## Calculated electron affinity and ionisation energy for films that contain gallium

Here are 10 films that contain gallium, each with its electron affinity and ionisation energy. None of these numbers is measured. They come from PBEsol+D3(BJ) calculations that I ran in GPAW 26.7.0. I used crystal structures that had already been relaxed with r2SCAN.

| crystal | crystal structure | film | electron affinity (eV) | ionisation energy (eV) |
|---|---|---|---|---|
| Ga5As3P2(100) | Imm2 | 3.9 Å | 3.7 | 5.42 |
| Al3GaIn2As3P3(010) | Cm | 6.1 Å | 4.8 | 5.29 |
| Ga2SeS(100) | Pmn2_1 | 9.3 Å | 4.1 | 5.23 |
| Ga5As4P(100) | Imm2 | 6.0 Å | 4.8 | 5.10 |
| Ga2AsN(11-20) | P3m1 | 7.1 Å | 4.4 | 5.03 |
| Ga6As5P(010) | Cm | 11.9 Å | 4.1 | 4.98 |
| GaAs(110) | zinc blende | 8.0 Å | 3.9 | 4.93 |
| Ga3Sb2As(100) | I-4m2 | 6.3 Å | 4.6 | 4.58 |
| GaSb(110) | zinc blende | 6.5 Å | 4.5 | 4.55 |
| Ga2InSb3(100) | I-4m2 | 8.8 Å | 4.0 | 4.53 |

The electron affinity tells me little about the ionisation energy here. The two do not seem to be related in any clear way.